### Calculated band gap and surface energy for films that contain aluminium

Below are 8 films that contain aluminium. For each, band gap and surface energy were computed with PBE in VASP.

<table>
<tr><th>crystal</th><th>crystal structure</th><th>film</th><th>band gap (eV)</th><th>surface energy (J/m²)</th></tr>
<tr><td>NbAl2Ni(100)</td><td>I-4m2</td><td>5.7 Å</td><td>0.00</td><td>1.882</td></tr>
<tr><td>Al2CuAgO4(11-20)</td><td>P-6m2</td><td>4.4 Å</td><td>0.96</td><td>1.281</td></tr>
<tr><td>GaAlN2(11-20)</td><td>R3m</td><td>7.9 Å</td><td>1.79</td><td>1.961</td></tr>
<tr><td>AlGa2P3(100)</td><td>Cmc2_1</td><td>5.8 Å</td><td>1.21</td><td>0.693</td></tr>
<tr><td>Ga3AlN4(010)</td><td>C2/m</td><td>6.0 Å</td><td>0.00</td><td>1.777</td></tr>
<tr><td>Al5Cu3Rh2(010)</td><td>Cm</td><td>8.2 Å</td><td>0.00</td><td>1.491</td></tr>
<tr><td>TiAlPdAs(100)</td><td>Pmn2_1</td><td>9.0 Å</td><td>0.00</td><td>1.248</td></tr>
<tr><td>SrAl4(100)</td><td>I4/mmm</td><td>6.7 Å</td><td>0.00</td><td>0.841</td></tr>
</table>

The surface energy of GaAlN2(11-20) is the highest here, at 1.961 J/m². That of AlGa2P3(100) is the lowest, at 0.693 J/m². Surface energy and band gap show no clear relation in this table.